Values of densities of states near the Fermi level for crystals of space group C2/m that contain tin

For 7 crystals of space group C2/m that contain tin, the densities of states near the Fermi level were computed with r2SCAN using GPAW 26.7.0, and the results are given in the table. The mean atomic mass is not a calculated result but follows directly from the chemical formula.

```
crystal    mean atomic mass (u)  DOS within 0.2 eV of the Fermi level (states/eV per atom)
Ag2SnPbS4                  83.7                                                      0.195
Ge2Sn                      88.0                                                      0.019
Ni3Sn2Sb2                  93.9                                                      0.389
GeSn                       95.7                                                      0.398
Cd3Ag2Sn                  111.9                                                      0.307
In3Ag2Sn                  113.2                                                      0.393
Ni3Sn2Bi2                 118.8                                                      0.430
```

In most cases, a crystal with a higher density of states near the Fermi level than another also has the higher mean atomic mass of the two. Against this tendency, the mean atomic mass of Ag2SnPbS4 is lower than that of Ge2Sn, 83.7 u as opposed to 88.0 u, even though Ag2SnPbS4 has the higher density of states near the Fermi level of the two (0.195 states/eV per atom as opposed to 0.019 states/eV per atom). Ni3Sn2Sb2 and In3Ag2Sn have nearly the same density of states near the Fermi level (0.389 states/eV per atom and 0.393 states/eV per atom), but their mean atomic mass differs clearly: 93.9 u against 113.2 u. Of the crystals listed, Ni3Sn2Bi2 has the highest density of states near the Fermi level, at 0.430 states/eV per atom, and Ge2Sn has the lowest, at 0.019 states/eV per atom.